Calculated Fermi velocity and lattice parameter a of crystals of the NiAs type

The table below lists the Fermi velocity and lattice parameter a of 16 crystals of the NiAs type. All values were calculated with AM05 in VASP.

| crystal | mean Fermi velocity (×10⁵ m/s) | a (Å) |
|---|---|---|
| TiSn | 2.46 | 3.7752 |
| PtBi | 8.96 | 4.3632 |
| RhSn | 8.26 | 3.8872 |
| MoN | 7.13 | 2.8259 |
| CdTe | 4.61 | 4.2603 |
| TaN | 4.95 | 2.8865 |
| NiS | 3.55 | 3.4024 |
| PtSn | 9.86 | 4.1192 |
| RhBi | 6.50 | 4.1061 |
| ZnTe | 5.47 | 4.0103 |
| SiGe | 11.65 | 3.7131 |
| PtSb | 7.69 | 4.1657 |
| MnBi | 5.19 | 4.2235 |
| MnTe | 3.26 | 3.9859 |
| ZrN | 4.65 | 3.1650 |
| ScTe | 3.45 | 4.0472 |

Knowing the Fermi velocity of a crystal in this table says little about its lattice parameter a.